The table below lists the volume per atom, formation energy and density of 14 crystals that contain indium, calculated with PBEsol in VASP 6.6.1.

| crystal | volume per atom (Å³) | formation energy (eV/atom) | density (g/cm³) |
|---|---|---|---|
| InBAsP (Ima2) | 18.75 | 0.1350 | 5.126 |
| In4BSb3As2 (Cm) | 28.19 | 0.0566 | 5.804 |
| In2Ag2Au (Aea2) | 20.58 | 0.0300 | 10.367 |
| In4CuAg (I422) | 20.48 | -0.0183 | 8.525 |
| Nb3In (P4/mmm) | 18.30 | -0.0471 | 8.925 |
| GaIn4N5 (R3m) | 14.69 | -0.0938 | 6.773 |
| GaIn5Sb3As3 (Pm) | 30.40 | -0.1140 | 5.617 |
| AlGaIn4N6 (Pc) | 13.94 | -0.2846 | 6.354 |
| Al2GaIn5Sb2N6 (Pm) | 16.84 | -0.3111 | 6.321 |
| Al3In2N5 (R-3m) | 9.99 | -0.6462 | 6.325 |
| ZnInAuO4 (R3m) | 12.95 | -0.8806 | 8.084 |
| MgTiIn2S6 (R3) | 20.33 | -0.9295 | 4.037 |
| Y2Sc3Al3InN9 (P31m) | 11.06 | -1.4386 | 5.293 |
| In2O3 (Ia-3) | 13.16 | -1.6856 | 7.008 |

The formation energy ranged from -1.6856 eV/atom for In2O3 to 0.1350 eV/atom for InBAsP. In most cases, the crystals with the higher formation energy also showed the larger volume per atom. The trend did not hold for InBAsP and GaIn5Sb3As3: InBAsP had the higher formation energy (0.1350 eV/atom, against -0.1140 eV/atom for GaIn5Sb3As3), but its volume per atom, 18.75 Å³, was smaller than that of GaIn5Sb3As3, 30.40 Å³. The trend also failed for GaIn4N5 and MgTiIn2S6. Although GaIn4N5 had a higher formation energy than MgTiIn2S6 (-0.0938 eV/atom vs. -0.9295 eV/atom), the volume per atom of GaIn4N5 (14.69 Å³) was smaller than that of MgTiIn2S6 (20.33 Å³). The mean formation energy was 0.0259 eV/atom among the 3 crystals that contain arsenic and -0.5732 eV/atom among the rest.